Values of elastic constant C33, volume per atom, longitudinal speed of sound and elastic constant C12 are given for 7 crystals that contain mercury. All were calculated with PET-OMAD-S in UPET 0.3.1.

| crystal | structure | C33 (GPa) | volume per atom (Å³) | longitudinal speed of sound (km/s) | C12 (GPa) |
|---|---|---|---|---|---|
| Ba2Hg | I4/mmm | 21 | 42.478 | 2.3 | 9.40 |
| Hg2TeS | R3m | 81 | 29.879 | 2.8 | 34.80 |
| Al2HgTe4 | P-42m | 40 | 31.640 | 3.0 | 34.00 |
| ZnHgTeS | R3m | 92 | 26.514 | 3.4 | 38.42 |
| ZnCd2HgSe4 | P-4m2 | 68 | 26.763 | 3.5 | 31.00 |
| HgSnAsN | P3m1 | 126 | 22.112 | 3.6 | 50.95 |
| Zn6CdHgS8 | P3m1 | 137 | 20.566 | 4.7 | 53.17 |

Across the table, the volume per atom ranges from 20.566 Å³ for Zn6CdHgS8 to 42.478 Å³ for Ba2Hg. Crystals with a larger volume per atom tend to have a lower elastic constant C33. Against the trend, Hg2TeS, although its volume per atom (29.879 Å³) is larger than that of ZnCd2HgSe4 (26.763 Å³), has an elastic constant C33 of 81 GPa, which is higher than the 68 GPa of ZnCd2HgSe4. Averaged over the 3 crystals that contain zinc, the volume per atom is 24.614 Å³. Over the others it is 31.527 Å³.